The table lists the density and density of states near the Fermi level of 8 crystals of space group P-6, calculated with LDA in GPAW.

```
crystal      density (g/cm³)  DOS within 0.2 eV of the Fermi level (states/eV per atom)
NbV2N3                   6.8                                                        0.3
TaWMoP3                 10.7                                                        0.3
TaNbMoP3                 8.7                                                        0.4
Hf3Co3Si2Ge             11.2                                                        0.7
Zr3Co3Si2Ge              7.5                                                        0.7
Ti3Co3Si2Ge              6.6                                                        0.8
Ta3Co3Si2Ge             12.1                                                        0.8
Nb3Co3Si2Ge              8.3                                                        0.9
```

The highest density belongs to Ta3Co3Si2Ge (12.1 g/cm³) and the lowest to Ti3Co3Si2Ge (6.6 g/cm³). The density and the density of states near the Fermi level appear unrelated for these crystals. The density increases steadily down the group in Ti3Co3Si2Ge 6.6 g/cm³, Zr3Co3Si2Ge 7.5 g/cm³, Hf3Co3Si2Ge 11.2 g/cm³.